This table covers 13 films that contain cadmium. The electron affinity and band gap shown for each were calculated with PBEsol, with the unnamed plane-wave code as the code.

| crystal | crystal structure | film | electron affinity (eV) | band gap (eV) |
|---|---|---|---|---|
| InCdAgSe3(010) | Cm | 10.7 Å | 4.57 | 0.894 |
| Zn2Cd2HgS5(11-20) | R3m | 8.0 Å | 4.34 | 1.668 |
| Mg2ZnCdO4(11-20) | P3m1 | 6.6 Å | 4.01 | 1.765 |
| Cs4CdAsP(11-20) | R3m | 12.4 Å | 1.83 | 0.492 |
| ZnCdTe2(010) | Cm | 6.6 Å | 3.68 | 1.550 |
| Zn2Cd2TeS3(11-20) | P3m1 | 4.0 Å | 3.40 | 2.627 |
| MgCdSeS(11-20) | P3m1 | 16.7 Å | 4.22 | 1.978 |
| CsCd4P3(11-20) | R-3m | 4.3 Å | 2.24 | 1.132 |
| Cd2SeS(100) | P4/nmm | 8.0 Å | 4.63 | 0.692 |
| ZnBe2CdTe3Se(010) | Cm | 6.2 Å | 4.01 | 1.536 |
| MgZn2CdS4(11-20) | P3m1 | 9.8 Å | 3.73 | 2.274 |
| Cd2SiSnP4(100) | I-4 | 14.4 Å | 4.07 | 0.930 |
| ZnCdSe2(11-20) | R3m | 8.3 Å | 4.14 | 1.583 |

Looking at the band gap, Zn2Cd2TeS3(11-20) comes out on top with 2.627 eV, and Cs4CdAsP(11-20) comes last with 0.492 eV. We see no clear link between the electron affinity and the band gap for these crystals.